Electron affinity, band gap and ionisation energy in a set of sheets that contain sulfur

Using VASP at the rev-vdW-DF2 level, I obtained the electron affinity, band gap and ionisation energy for 11 sheets that contain sulfur, as tabulated below.

```
crystal                    form  electron affinity (eV)  band gap (eV)  ionisation energy (eV)
PdS2                   2 layers                    4.72            0.7                    5.39
WSeS               single layer                    3.80            1.8                    5.56
Ge2Sb2S5           single layer                    5.08            0.7                    5.75
Hf2TiSe3S3         single layer                    5.58            0.2                    5.76
Ga3In3Se4S2            2 layers                    4.75            1.1                    5.86
W2MoS6             single layer                    4.24            1.7                    5.98
In2SeS                 2 layers                    4.94            1.1                    6.05
GaS          parallel, S over S                    4.04            2.2                    6.23
Hf4TiSnS12         single layer                    6.05            0.5                    6.51
ZrS2               single layer                    5.46            1.1                    6.58
ZrSn2S6            single layer                    5.88            0.9                    6.77
```

The band gap ranges from 0.2 eV for Hf2TiSe3S3 to 2.2 eV for GaS. Crystals with a larger electron affinity tend to have a smaller band gap. Compare ZrS2 and PdS2. The electron affinity of ZrS2 is larger (5.46 eV against 4.72 eV), but its band gap is larger (1.1 eV against 0.7 eV), contrary to the tendency.